Table of band gaps for crystals that contain yttrium

For 12 crystals that contain yttrium we calculated the band gaps with PBE in CP2K 2026.2, and the results are gathered in the table below. While the other values are calculated, the mean atomic mass is read off from the composition given by the formula.

```
crystal            band gap (eV)  mean atomic mass (u)
Y2ZnCu (Heusler)            0.00                    77
YRh2Ge2 (I4/mmm)            0.00                    88
CaY (CsCl type)             0.00                    64
Y2ZnSnS6 (P-6m2)            0.00                    55
YRh (CsCl type)             0.00                    96
YSc4GaN6 (P2/m)             0.34                    35
Y2ScIn3N6 (Pm)              0.81                    54
YSc2Al3O9 (Cmmm)            1.59                    27
YTaO4 (Cmmm)                2.73                    56
YTaSiGeO8 (I-4m2)           3.31                    42
LaYO3 (Pnma)                4.79                    55
Y2Si2O7 (P2_1/m)            5.23                    31
```

If we separate out the 5 crystals that contain oxygen, their mean band gap is 3.53 eV, against 0.16 eV for the remainder of the table. Crystals with a larger band gap mostly have a lower mean atomic mass, although the trend is not strict. One exception to this is LaYO3, which has a larger band gap than YSc4GaN6 (4.79 eV against 0.34 eV), yet its mean atomic mass of 55 u is higher than the 35 u of YSc4GaN6. Band gaps calculated with PBE are usually smaller than measured ones.